The table lists 10 films that contain carbon. For each, it gives the minimum direct gap, electron affinity and ionisation energy. All values were calculated with PBE in Quantum ESPRESSO 7.5. The crystal structures were relaxed beforehand with PBEsol.

```
crystal        crystal structure              film  minimum direct gap (eV)  electron affinity (eV)  ionisation energy (eV)
SiC(10-10)              wurtzite  10.7 Å, H-capped                    3.039                   2.227                     5.0
Y2SeC(11-20)                R-3m             7.4 Å                    0.917                   2.528                     3.3
Si2CN4(100)                 Aea2            13.8 Å                    3.793                   2.804                     6.6
HfSiC2(11-20)                R3m             6.6 Å                    0.911                   2.919                     3.8
PbCO3(010)                  Pnma            10.3 Å                    3.496                   3.241                     6.7
LiC(010)                    Immm            12.0 Å                    2.803                   3.503                     6.2
Al2TeC(11-20)                R3m             3.6 Å                    1.608                   3.525                     5.0
CO2(0001)                 P3_221             4.6 Å                    5.618                   3.786                     9.2
SiGe2C(11-20)               P3m1             7.1 Å                    0.166                   4.231                     4.4
Si3C(11-20)                 P3m1             6.8 Å                    0.516                   4.529                     4.7
```

- The top value of the minimum direct gap belongs to CO2(0001): 5.618 eV. The bottom value belongs to SiGe2C(11-20): 0.166 eV.
- The ionisation energy tends to follow the minimum direct gap. Crystals whose minimum direct gap is larger mostly have an ionisation energy that is higher.
- Y2SeC(11-20) and SiGe2C(11-20) break this trend. Y2SeC(11-20) has the larger minimum direct gap of the two, 0.917 eV against 0.166 eV. Yet its ionisation energy is lower: 3.3 eV against 4.4 eV.